**Formation energies in a set of crystals of space group C2/m**

The table below lists the formation energies of 15 crystals of space group C2/m, as calculated with PBE in Quantum ESPRESSO. The mean atomic mass is not a result of the calculations. It follows directly from the chemical formula.

| crystal | formation energy (eV/atom) | mean atomic mass (u) |
|---|---|---|
| ZrTiO4 | -3.2307 | 33.85 |
| Hf2TiWO8 | -2.8636 | 59.72 |
| Hf2SiGeO8 | -2.6530 | 48.81 |
| LiNbO3 | -2.5500 | 29.57 |
| Al2Ga2SiO8 | -2.4394 | 26.88 |
| Ba2LaNbS6 | -1.6930 | 69.88 |
| Ca4ScNbSe8 | -1.4189 | 66.42 |
| Pb5Te2Se3 | -0.4976 | 152.81 |
| Pb4Te2SeS | -0.4733 | 149.38 |
| Ag2IBr | -0.3370 | 105.64 |
| Ta2NbAlCo8 | -0.2564 | 79.44 |
| TiW2 | -0.0679 | 138.52 |
| MgPb | -0.0481 | 115.75 |
| CuAu2Pt3 | -0.0416 | 173.79 |
| NiCu2 | 0.0143 | 61.93 |

A tendency can be seen in the table: a higher formation energy mostly comes with a higher mean atomic mass. An exception is NiCu2. Its formation energy of 0.0143 eV/atom exceeds the -0.4976 eV/atom of Pb5Te2Se3, but its mean atomic mass, 61.93 u, is lower than that of Pb5Te2Se3, 152.81 u. For the 5 crystals that contain oxygen, the formation energy averages -2.7473 eV/atom, against -0.4819 eV/atom for the other crystals.